Band gaps for a set of crystals that contain potassium

This table gives calculated values of band gaps for 10 crystals that contain potassium. The calculations were done with PBE0 in PySCF 2.15.1. Before these calculations, the crystal structures were relaxed with a different method, PBE. The mean atomic mass is included for comparison. It follows from the formula rather than from the calculations.

| crystal | structure | mean atomic mass (u) | band gap (eV) |
|---|---|---|---|
| KAg2SbS4 | I-42m | 63.1 | 2.0 |
| RbKIBr | P4/mmm | 82.8 | 5.7 |
| K3Sb | P6_3/mmc | 59.8 | 1.5 |
| KInSe2 | I-42d | 78.0 | 2.8 |
| K3Bi | P6_3/mmc | 81.6 | 1.1 |
| K3BrCl2 | P-3m1 | 44.7 | 6.6 |
| K3BrCl2 | Immm | 44.7 | 6.6 |
| KBr | rock salt | 59.5 | 6.3 |
| KCl | rock salt | 37.3 | 7.1 |
| KAg2PS4 | I-42m | 51.8 | 2.8 |

Of the crystals in the table, KCl has the largest band gap, at 7.1 eV, and K3Bi has the smallest, at 1.1 eV. The band gap and the mean atomic mass tend to move in opposite directions in this table, although not without exception. Compare RbKIBr with K3Sb. Although RbKIBr has the larger band gap of the two (5.7 eV and 1.5 eV), its mean atomic mass of 82.8 u is higher than the 59.8 u of K3Sb. If we pick out the 3 crystals that contain chlorine, their average band gap is 6.8 eV. For the others, it is 3.2 eV.

Calculations of this kind do not tell us whether all of these crystals can actually be made, and some exist only on paper.